**Calculated band gaps for crystals with the rutile structure**

For 6 crystals with the rutile structure the table gives band gaps. The numbers were calculated with r2SCAN+D3(BJ), run in VASP 6.6.1. The atoms sit where a prior r2SCAN relaxation put them. Unlike the other columns, the mean atomic mass is fixed by the formula rather than calculated.

| crystal | mean atomic mass (u) | band gap (eV) |
|---|---|---|
| CaF2 | 26.0 | 7.5 |
| SnO2 | 50.2 | 1.6 |
| CaSi2 | 32.1 | 0.0 |
| CaC2 | 21.4 | 2.3 |
| CaGe2 | 61.8 | 0.0 |
| MgF2 | 20.8 | 8.1 |

On the whole, the crystals with a higher mean atomic mass are the ones with a smaller band gap. Take CaF2 and CaC2: the mean atomic mass is higher for CaF2 (26.0 u against 21.4 u), but the band gap is larger (7.5 eV against 2.3 eV).